Crystals of two elements: elastic constant C11 and product of resistivity and mean free path

The table lists elastic constant C11 and product of resistivity and mean free path for 8 crystals of two elements, calculated with PBEsol in VASP.

| crystal | structure | C11 (GPa) | resistivity × mean free path (×10⁻¹⁶ Ω m²) |
|---|---|---|---|
| InGe | CsCl type | 52 | 6.191 |
| Li2Pt | P6/mmm | 104 | 13.079 |
| AlAg | R-3m | 149 | 8.431 |
| Al2Cu | P4/mmm | 201 | 9.327 |
| Cu5Ag | P4/mmm | 232 | 7.473 |
| SrIr2 | cubic Laves | 234 | 13.381 |
| Nb2Mo | P-3m1 | 296 | 5.628 |
| Ir3Si | Cu3Au type | 477 | 8.449 |

Here product of resistivity and mean free path says little about elastic constant C11. Product of resistivity and mean free path barely separates AlAg from Ir3Si (8.431 ×10⁻¹⁶ Ω m², 8.449 ×10⁻¹⁶ Ω m²). Elastic constant C11 does: 149 GPa against 477 GPa. The largest product of resistivity and mean free path belongs to SrIr2 (13.381 ×10⁻¹⁶ Ω m²), the smallest to Nb2Mo (5.628 ×10⁻¹⁶ Ω m²).